Crystals that contain titanium: band gap and effective hole mass

Calculated band gap and effective hole mass for 9 crystals that contain titanium are given in the table. The calculations used GLLB-SC as implemented in GPAW. These values refer to structures relaxed beforehand with PBEsol.

| crystal | structure | band gap (eV) | hole mass (mₑ) |
|---|---|---|---|
| BaTi2PbO6 | I4mm | 3.47 | 1.01 |
| Ti3GeO8 | P2/m | 3.56 | 2.06 |
| HfTiO4 | I4_1md | 4.54 | 2.37 |
| Ti2Pt2SiGe | R3m | 1.48 | 0.67 |
| TiSi2C3 | P3m1 | 2.07 | 0.76 |
| TiCoSb | half-Heusler | 1.43 | 0.72 |
| TiSi2C3 | I-4m2 | 1.72 | 0.75 |
| Ti3SnSe8 | P-4 | 1.74 | 1.39 |
| TiGe3O8 | Immm | 3.86 | 1.84 |

The effective hole mass ranges from 0.67 mₑ for Ti2Pt2SiGe to 2.37 mₑ for HfTiO4. As a rule, though not without exceptions, a larger band gap goes together with a larger effective hole mass in this table.

Compare BaTi2PbO6 with Ti3SnSe8. The band gap is 3.47 eV for BaTi2PbO6 and 1.74 eV for Ti3SnSe8, so it is larger for BaTi2PbO6, yet the effective hole mass of BaTi2PbO6, 1.01 mₑ, is smaller than the 1.39 mₑ of Ti3SnSe8. For the 4 crystals that contain oxygen, the effective hole mass averages 1.82 mₑ. The remaining crystals average 0.86 mₑ.